### Crystals of space group P4mm: elastic constant C11 and Young's modulus

This table covers 18 crystals of space group P4mm. Their elastic constant C11 and Young's modulus were calculated with MACE-MPA-0 using MACE.

| crystal | C11 (GPa) | Young's modulus (GPa) |
|---|---|---|
| Zr2HfVN4 | 420.3 | 302.5 |
| Ni2PdPt | 326.0 | 208.6 |
| AlNiRuMo | 323.6 | 232.7 |
| TiPdPt2 | 288.8 | 162.5 |
| CrFeNiCu | 278.6 | 175.5 |
| Mg2ZnHgO4 | 260.2 | 104.7 |
| Al3NiPtIr | 259.7 | 157.5 |
| Fe3Ni3Pt2 | 255.0 | 220.3 |
| TaAl3Rh2 | 209.6 | 161.1 |
| TiCoCu2 | 176.3 | 108.8 |
| Ti2CuAg | 159.4 | 103.7 |
| TiAlNiAg | 156.2 | 130.6 |
| Ta4BrN | 153.2 | 64.6 |
| Al2CoCu3 | 151.7 | 129.6 |
| LiZnFe2As2 | 145.1 | 95.9 |
| Mn2AlGaSn2 | 116.9 | 98.0 |
| BaPd2SbP | 108.7 | 57.2 |
| NaLiFe2As2 | 105.3 | 87.8 |

Between BaPd2SbP, at 57.2 GPa, and Zr2HfVN4, at 302.5 GPa, lie all other Young's moduli of the table. Crystals with a higher elastic constant C11 tend to have a higher Young's modulus as well. Against the trend, TiPdPt2 combines a higher elastic constant C11 than Fe3Ni3Pt2 (288.8 GPa versus 255.0 GPa) with a lower Young's modulus (162.5 GPa versus 220.3 GPa). Among the 6 crystals that contain nickel, the Young's modulus averages 187.5 GPa. The remaining crystals average 123.0 GPa.